Calculated mean nearest-neighbour distance and density of crystals of space group R-3m that contain rhodium

I computed the mean nearest-neighbour distance and density of 8 crystals of space group R-3m that contain rhodium at the PBEsol level with VASP, and the table below summarizes the values. I derived the mean atomic mass from the chemical formula, not from the calculations.

```
crystal     mean nearest-neighbour distance (Å)  mean atomic mass (u)  density (g/cm³)
Al4Ni2Rh                                   2.44                    47             5.80
Zr2AlRh4As                                 2.63                    87             9.29
AlGaRh2                                    2.57                    76             9.47
Zr2AlRh4Sb                                 2.64                    93             9.51
Co4Rh                                      2.45                    68            10.02
Zr2AlRh4Bi                                 2.64                   104            10.29
LaRh3                                      2.73                   112            10.56
RhRu3                                      2.65                   102            12.59
```

Of the crystals in the table, RhRu3 has the highest density (12.59 g/cm³) and Al4Ni2Rh the lowest (5.80 g/cm³). As a rule, though with some exceptions, I find a higher density for crystals whose mean nearest-neighbour distance is larger. For Zr2AlRh4As and Co4Rh, the trend is reversed: Zr2AlRh4As has the larger mean nearest-neighbour distance of the two (2.63 Å and 2.45 Å), but the density of Zr2AlRh4As (9.29 g/cm³) is lower than that of Co4Rh (10.02 g/cm³). The density rises steadily as one element is replaced by the next heavier member of its group (Zr2AlRh4As 9.29 g/cm³, Zr2AlRh4Sb 9.51 g/cm³, Zr2AlRh4Bi 10.29 g/cm³).